We calculated the energy above the bulk and minimum direct gap of 16 sheets that contain sulfur with r2SCAN+D3(BJ), using VASP 6.6.1, and collected the results in the table.

```
crystal	form	energy above the bulk (J/m²)	minimum direct gap (eV)
In4Te2SeS	2 layers	0.26	1.09
Ga4In2Se3S3	single layer	0.26	2.47
Sn2SeS3	3 layers	0.30	1.30
HfSn2SeS5	2 layers	0.30	1.58
ZrHf2Te2S4	2 layers	0.30	1.21
Sn3Se5S	4 layers	0.31	0.99
Hf2TeSe2S	single layer	0.31	0.52
GeSnSe3S	2 layers	0.32	0.62
InSbTe2S	single layer	0.35	0.95
Zr3Hf2S10	2 layers	0.35	1.52
Hf3Se5S	3 layers	0.36	1.14
Hf2TiSe3S3	2 layers	0.37	0.51
NbIr2BiS8	single layer	0.37	0.44
Sb2S2O	2 layers	0.43	1.93
W2Mo2Se3S5	single layer	0.44	1.77
Pt4SeS7	2 layers	0.45	1.45
```

Compare the energy above the bulk and minimum direct gap columns: no clear pattern links them. Averaged over the 3 crystals that contain indium, the energy above the bulk is 0.29 J/m². The remaining crystals average 0.35 J/m².